For 10 crystals that contain hafnium, the band gaps were calculated with PBEsol, using Quantum ESPRESSO. The results are given in the table below. The calculations were performed on crystal structures previously relaxed with r2SCAN. The mean atomic mass in the table is not a result of the calculations. It follows directly from the formula.

```
crystal	structure	mean atomic mass (u)	band gap (eV)
HfWN2	P-6	97.59	0.0
HfWC2	Pmm2	96.59	0.0
ZrHf2CN2	P-3m1	81.37	0.0
Hf3N2O3	Cmcm	76.44	3.4
Zr3HfSe4S4	C2	74.69	0.2
HfTa3O8	C2/m	70.78	0.0
Hf3Nb5N8	Amm2	69.50	0.0
BaSrHf2O6	P4/mmm	67.79	3.7
ZrHf2TiO8	P2	52.01	3.0
ZrHfSiGeO8	P2	41.54	4.2
```

The 5 crystals that contain oxygen have a mean band gap of 2.9 eV. For the others, the mean is 0.0 eV. The mean atomic mass and the band gap mostly move in opposite directions. A crystal with a higher mean atomic mass usually has a smaller band gap. Compare Hf3N2O3 and Hf3Nb5N8: the mean atomic mass is higher for Hf3N2O3 (76.44 u as opposed to 69.50 u), yet the band gap of Hf3N2O3 is larger, at 3.4 eV against 0.0 eV.

Band gaps calculated with PBEsol are usually smaller than measured ones.